**Table of minimum optical phonon frequency and density for crystals that contain indium**

For 19 crystals that contain indium, the table gives the minimum optical phonon frequency and density as calculated with SevenNet-l3i5 in SevenNet 0.13.0.

```
crystal,structure,min. optical phonon at Γ (cm⁻¹),density (g/cm³)
In2Pt10CS,Pmmm,-253,16.703
In2Cu3Rh3,R-3m,48,9.899
AlInAu,half-Heusler,120,8.595
GaInSb2,R-3m,32,6.629
Zn2GaIn3O8,Cm,74,6.213
InCuO2,R3m,50,6.122
ScIn3O6,Cm,37,6.002
GaInAsN,I2_12_12_1,69,5.961
Y3Sc2InN6,Cm,101,5.684
AlIn4As4N,Cm,29,5.439
Na3Ga2In3N6,P-6,64,5.037
MgTiInC,P-6m2,32,4.971
Ga2In2SbP3,Cm,52,4.721
Al3GaIn2Sb3As3,Cm,51,4.715
Al2InSb3,I-4m2,43,4.577
Al4InSb5,Cm,37,4.397
AlGaIn3P5,Cm,72,4.107
ZnIn2S4,I-4,78,4.015
Mg4NbInO8,I-4,100,3.624
```

No clear connection between the minimum optical phonon frequency and the density can be seen here. Highest value of density: In2Pt10CS, 16.703 g/cm³. Lowest value: Mg4NbInO8, 3.624 g/cm³. Convention: a minus sign on a phonon frequency marks it as imaginary. Any such value means that the structure, as given, is not stable.